Work function and density of states near the Fermi level across a set of films that contain titanium

VASP was used with r2SCAN+rVV10 to calculate work function and density of states near the Fermi level. The calculations cover 6 films that contain titanium. The table below gives the results. The calculations start from structures that had already been relaxed with LDA.

```
crystal,crystal structure,film,work function (eV),DOS within 0.2 eV of the Fermi level (states/eV per atom)
HfTiN2(110),P4/mmm,8.7 Å,2.2,0.436
Ti2Ag(001),I4/mmm,17.9 Å,4.1,1.149
TiWC2(11-20),R-3m,6.0 Å,4.2,0.393
TiNb2Al9(100),C2/m,13.6 Å,4.4,0.463
Zr2TiB6(11-20),–,"9 Å, Ti at the surface",4.6,0.436
TiTaNbMo3(010),Cmm2,6.8 Å,4.9,1.104
```

The work function ranges from 2.2 eV for HfTiN2(110) to 4.9 eV for TiTaNbMo3(010). In this table, the work function and the density of states near the Fermi level show no clear relation.